Effective electron mass and band gap of crystals that contain oxygen

11 crystals that contain oxygen were calculated with PBE in VASP. The table gives their effective electron mass and band gap. Mean atomic mass needs no calculation. The formula fixes it.

```
crystal	electron mass (mₑ)	mean atomic mass (u)	band gap (eV)
V2Cu2O7 (C2/m)	1.54	31.0	0.59
TaCuO3 (R-3c)	0.58	58.5	0.73
Al2TeO6 (P4_2/mnm)	0.38	30.8	1.85
BaSrHfTiO6 (Pmm2)	0.70	54.7	2.49
La2ScInO6 (P4/mmm)	1.13	53.4	2.51
TaNbAs2O10 (P4mm)	0.51	41.7	3.27
Zr4HfO10 (R-3m)	0.89	46.9	3.34
BaSr2Hf3O9 (Cmmm)	0.48	66.1	3.66
Ca4Al6O13 (I-43m)	0.46	23.1	3.94
Y4Br3ClO4 (I4mm)	0.60	57.9	4.68
Li3TaO4 (Pmn2_1)	0.67	33.2	5.25
```

The band gap ranges from 0.59 eV for V2Cu2O7 to 5.25 eV for Li3TaO4. Knowing the effective electron mass of an entry says little about its band gap in this table.